# Calculated minimum direct gap, mean nearest-neighbour distance and density of crystals that contain oxygen

The minimum direct gap, mean nearest-neighbour distance and density below were calculated for 16 crystals that contain oxygen with r2SCAN, using GPAW. The column of mean atomic mass follows directly from each formula.

| crystal | minimum direct gap (eV) | mean nearest-neighbour distance (Å) | mean atomic mass (u) | density (g/cm³) |
|---|---|---|---|---|
| TiPbSO2 (P4/mmm) | 0.356 | 2.237 | 63.8 | 6.9 |
| SrPbO3 (I4/mcm) | 0.443 | 2.243 | 68.6 | 7.7 |
| AgSbO3 (R-3) | 0.676 | 2.066 | 55.5 | 6.7 |
| Bi2O3 (P-4b2) | 0.860 | 2.157 | 93.2 | 8.3 |
| HfGeSO2 (P4/mmm) | 1.239 | 2.292 | 63.0 | 6.2 |
| Ca2ScNbO6 (P4/mmm) | 1.796 | 2.101 | 31.4 | 4.1 |
| Sr2CaMoO6 (Fm-3m) | 2.515 | 2.139 | 40.7 | 4.8 |
| SrLi2Ta2O7 (I4/mmm) | 3.159 | 2.034 | 47.9 | 6.7 |
| CaZr2PbO6 (P4/mmm) | 3.395 | 2.223 | 52.6 | 6.2 |
| MgZn2O3 (I4/mmm) | 3.477 | 2.118 | 33.8 | 5.9 |
| HfSi3O8 (C2/m) | 4.086 | 1.811 | 32.6 | 6.0 |
| ScAsO4 (I4_1/amd) | 4.601 | 1.772 | 30.6 | 4.4 |
| Li2O (antifluorite) | 5.928 | 2.001 | 10.0 | 2.0 |
| SiO2 (P6_3/mmc) | 6.088 | 1.611 | 20.0 | 1.9 |
| HfSiO4 (I4_1/amd) | 6.288 | 1.712 | 45.1 | 6.9 |
| SiO2 (I-42d) | 6.601 | 1.622 | 20.0 | 2.2 |

The largest mean nearest-neighbour distance belongs to HfGeSO2 (2.292 Å), the smallest to SiO2 (P6_3/mmc) (1.611 Å). Crystals with a larger minimum direct gap mostly have a smaller mean nearest-neighbour distance. Against this tendency, the minimum direct gap of CaZr2PbO6 exceeds that of AgSbO3 (3.395 eV against 0.676 eV), while its mean nearest-neighbour distance is larger: 2.223 Å against 2.066 Å.